# Point defects in crystals that contain cadmium: defect formation energy, maximum shift of a host atom and outward shift of the neighbours

Here we compare 7 point defects in crystals that contain cadmium. We calculate their defect formation energy, maximum shift of a host atom and outward shift of the neighbours with MACE-MPA-0, using MACE.

```
crystal     crystal structure                                      defect  defect formation energy (eV)  max. shift of a host atom (Å)  mean outward shift of neighbours (Å)
ZnGa4CdO8               F-43m         Cd-on-Ga antisite, cell of 28 atoms                          3.55                          0.275                                 0.208
Cd4SiGeO8                P2/m  O vacancy (next to 1 Si), cell of 27 atoms                          3.50                          0.211                                 0.207
Ta2Cd2O7                Fd-3m   O vacancy (4-fold site), cell of 43 atoms                          4.15                          0.200                                 0.180
HgCdTe2                   R3m         Te-on-Cd antisite, cell of 28 atoms                          1.87                          0.567                                 0.128
Mg2ZnCdTe4               P3m1                Zn vacancy, cell of 31 atoms                          1.73                          0.220                                −0.108
Zn2CdS3                 I-4m2  S vacancy (next to 4 Zn), cell of 29 atoms                          3.81                          0.602                                −0.276
Mg2Cd3Te5                 R3m  Te vacancy (site 2 of 5), cell of 29 atoms                          3.22                          1.201                                −0.323
```

Crystals with a larger maximum shift of a host atom mostly have a smaller outward shift of the neighbours. Compare the Cd-on-Ga antisite in ZnGa4CdO8 and the O vacancy in Ta2Cd2O7. The maximum shift of a host atom of the Cd-on-Ga antisite in ZnGa4CdO8 is larger, 0.275 Å against 0.200 Å, but its outward shift of the neighbours is larger: 0.208 Å against 0.180 Å. If we take the 3 crystals that contain oxygen, their outward shift of the neighbours averages 0.198 Å. The rest average −0.145 Å. We find the largest outward shift of the neighbours for the Cd-on-Ga antisite in ZnGa4CdO8, at 0.208 Å, and the smallest outward shift of the neighbours for the Te vacancy in Mg2Cd3Te5, at −0.323 Å.

These are neutral defects. Their energies use the pure elements as the reservoir for exchanged atoms.